# Table of mean nearest-neighbour distance and minimum direct gap for crystals of space group C2/c

For 8 crystals of space group C2/c, we calculated the mean nearest-neighbour distance and minimum direct gap with PBEsol in the unnamed plane-wave code, and the results are listed in the table. The mean atomic mass in the table is not a calculated result. It follows directly from the chemical formula.

| crystal | mean atomic mass (u) | mean nearest-neighbour distance (Å) | minimum direct gap (eV) |
|---|---|---|---|
| Cd2As3I | 96.08 | 2.59 | 1.1 |
| LuBiO4 | 74.66 | 2.09 | 0.6 |
| SbS2 | 61.96 | 2.52 | 0.6 |
| NaMgAlSe3 | 51.87 | 2.47 | 1.1 |
| NaMgAlS3 | 28.41 | 2.33 | 2.0 |
| MgH2SeO5 | 20.59 | 1.48 | 3.7 |
| NaMgAlO3 | 20.38 | 1.88 | 2.6 |
| CO2 | 14.67 | 1.38 | 5.6 |

In most cases, going to a crystal with a larger mean nearest-neighbour distance also brings a higher mean atomic mass. A counterexample is NaMgAlSe3, which has a larger mean nearest-neighbour distance than LuBiO4 (2.47 Å against 2.09 Å) and still a mean atomic mass that is lower (51.87 u against 74.66 u). If we sort the table by mean nearest-neighbour distance, Cd2As3I comes out on top with 2.59 Å and CO2 at the bottom with 1.38 Å.